For 8 point defects in crystals that contain aluminium the calculated outward shift of the neighbours and defect formation energy are given below. The calculations used PET-MAD-S 1.6 and were run in UPET 0.3.1.

```
crystal	crystal structure	defect	mean outward shift of neighbours (Å)	defect formation energy (eV)
TiNbAlC	P-6m2	Ti vacancy, +0.5% biaxial strain in the (0001) plane, cell of 31 atoms	0.044	4.78
TiTaAl6	P4/mmm	Ta vacancy, cell of 31 atoms	-0.009	2.15
Al4GaSbAs4	R3m	Ga-on-As antisite (site 3 of 4), cell of 40 atoms	-0.004	2.76
LaAlRu	Imma	Ru vacancy, +2.25% biaxial strain in the (001) plane, cell of 23 atoms	0.034	0.97
Zr6AlSn	Pm-3	Zr-on-Sn antisite, cell of 32 atoms	0.013	2.06
TiAl6W	Cmmm	Ti vacancy, cell of 31 atoms	-0.029	2.40
Al3Ga2In2P7	I-4m2	Al-on-Ga antisite, cell of 28 atoms	0.000	-0.43
BaSrAl2As2	Pm	Sr vacancy, cell of 23 atoms	0.013	2.69
```

In this table I see no clear relation between outward shift of the neighbours and defect formation energy. The largest outward shift of the neighbours in the table belongs to the Ti vacancy in TiNbAlC (0.044 Å), the smallest to the Ti vacancy in TiAl6W (-0.029 Å).

For the defect energies, the defects are neutral and the pure elements serve as the source and sink of atoms.